Here we compare minimum direct gaps for 8 crystals of four elements. The values come from calculations with mBJ, run in VASP. All structures come from an earlier relaxation with PBEsol. Unlike the other values, the mean atomic mass is not computed. It is read off the formula.

| crystal | structure | mean atomic mass (u) | minimum direct gap (eV) |
|---|---|---|---|
| Na2NbNO6 | R32 | 24.9 | 4.5 |
| Zr2HfPb3O9 | Cmmm | 75.1 | 3.6 |
| Sr3HfTi2O9 | Cmmm | 45.4 | 3.5 |
| Sr2TiSnO6 | P4/mmm | 43.8 | 3.4 |
| Zn2BeSeS2 | P3m1 | 47.1 | 3.3 |
| KV2HO6 | R3 | 23.8 | 3.1 |
| Mg2ZnCdS4 | P4mm | 44.3 | 2.8 |
| Mg4GaCuO6 | P2/m | 27.2 | 1.2 |

At the top of the range is Na2NbNO6, with the largest minimum direct gap: 4.5 eV. At the bottom is Mg4GaCuO6, with 1.2 eV. In this table, minimum direct gap and mean atomic mass show no clear relation.